# Record of change in volume per atom and distance to the site's neighbours for point defects in crystals that contain aluminium

Runs in VASP with PBE gave the change in volume per atom and distance to the site's neighbours of the 11 point defects in crystals that contain aluminium listed in the table.

```
crystal      crystal structure                                              defect  change in volume (%)  mean distance to neighbours (Å)
Sc2AlN3                 I4/mmm                                            6.67% Se                 8.467                            2.504
Al5GaAs6                    Cm                                              20% Pb                 7.198                            2.784
Sc5AlN6                   C2/m                          Se-doped, cell of 24 atoms                 6.073                            2.467
AlGaInN3                    Cm  16.7% S, +1.5% biaxial strain in the (11-20) plane                 5.583                            2.520
AlIn3O6                     R3                          Zr-doped, cell of 40 atoms                 3.741                            2.113
Al2GaInP4                   Pm                                              25% Ge                 3.411                            2.519
Al3In2SbAs4                R3m                          Te-doped, cell of 30 atoms                 2.643                            2.795
AlIn7N8                  P-42m                                            14.3% Hg                 1.429                            2.318
AlAgSeS                    R3m      25% Zn, +3% biaxial strain in the (0001) plane                 0.309                            2.259
Al6C3N2                   R-3m                           O-doped, cell of 33 atoms                 0.205                            2.064
TaAl3               Cu3Au type                          Fe-doped, cell of 32 atoms                −1.286                            2.757
```

The distance to the site's neighbours was largest for Te-doped Al3In2SbAs4 (2.795 Å) and smallest for O-doped Al6C3N2 (2.064 Å). In this table, knowing the distance to the site's neighbours of a crystal said little about its change in volume per atom. Similar distance to the site's neighbours did not mean similar change in volume per atom here. For Al5GaAs6 with 20% Pb and Te-doped Al3In2SbAs4 the distance to the site's neighbours was 2.784 Å and 2.795 Å, while the change in volume per atom was 7.198 % and 2.643 %.